## Computed surface energy and band gap for films that contain cadmium

Calculations with PBEsol, carried out in GPAW, provided the surface energy and band gap of the 9 films that contain cadmium given in the table.

| crystal | crystal structure | film | surface energy (J/m²) | band gap (eV) |
|---|---|---|---|---|
| Zn3CdO4(11-20) | P3m1 | 6.6 Å | 0.9 | 1.11 |
| CaLaCd2(110) | Heusler | 8.1 Å | 0.8 | 0.00 |
| CdSnAs2(11-20) | R-3m | 8.0 Å | 0.6 | 0.00 |
| CaCd2Sb2(10-11) | P-3m1 | 10.6 Å | 0.6 | 0.47 |
| CdNiHg2Pb2(11-20) | R-3m | 4.6 Å | 0.6 | 0.00 |
| CdPbS2(10-10) | R-3m | 3.5 Å | 0.5 | 0.59 |
| Cd2TeSe(11-20) | R3m | 11.1 Å | 0.3 | 1.15 |
| ZnCdHgTe3(100) | Imm2 | 9.0 Å | 0.3 | 1.14 |
| Na2CdCl4(010) | Pbam | 11.8 Å | 0.2 | 3.84 |

With 0.9 J/m², Zn3CdO4(11-20) has the highest surface energy of all crystals in the table, whereas the surface energy of Na2CdCl4(010) is lowest, at 0.2 J/m². In general, a larger band gap is accompanied by a lower surface energy. An exception to this trend is Zn3CdO4(11-20): its band gap is larger than that of CdSnAs2(11-20) (1.11 eV vs 0.00 eV), yet its surface energy is higher (0.9 J/m² vs 0.6 J/m²).